The table below holds Poisson's ratio, elastic constant C11 and mean nearest-neighbour distance for 12 crystals of space group P4/mmm that contain platinum. All values were calculated with PET-OMat-S using UPET.

```
crystal,Poisson's ratio,C11 (GPa),mean nearest-neighbour distance (Å)
Ti2AgPt,0.32,210.9,2.7878
Mn2Pd5Pt,0.34,181.9,2.7704
Al6CuPt,0.41,141.6,2.7444
TiAl2Pt,0.32,178.0,2.7027
CrFePt2,0.17,270.2,2.6595
NiCu2Pt,0.34,228.3,2.5989
Co2NiPt,0.27,269.6,2.5605
Fe5Ni4Pt,0.19,277.2,2.5197
Mn9Ni2Pt,0.23,229.0,2.5129
Mn5Co4Pt,0.32,261.2,2.5046
Mn2Co5Pt,0.20,368.9,2.4710
Mn4Fe5Pt,0.34,240.8,2.4587
```

Ti2AgPt has the largest mean nearest-neighbour distance in the table, 2.7878 Å. Mn4Fe5Pt has the smallest, 2.4587 Å. Crystals with a higher elastic constant C11 mostly have a smaller mean nearest-neighbour distance. CrFePt2 vs Mn9Ni2Pt: the elastic constant C11 of CrFePt2 is higher (270.2 GPa vs 229.0 GPa), its mean nearest-neighbour distance larger (2.6595 Å vs 2.5129 Å). Contrary to the trend.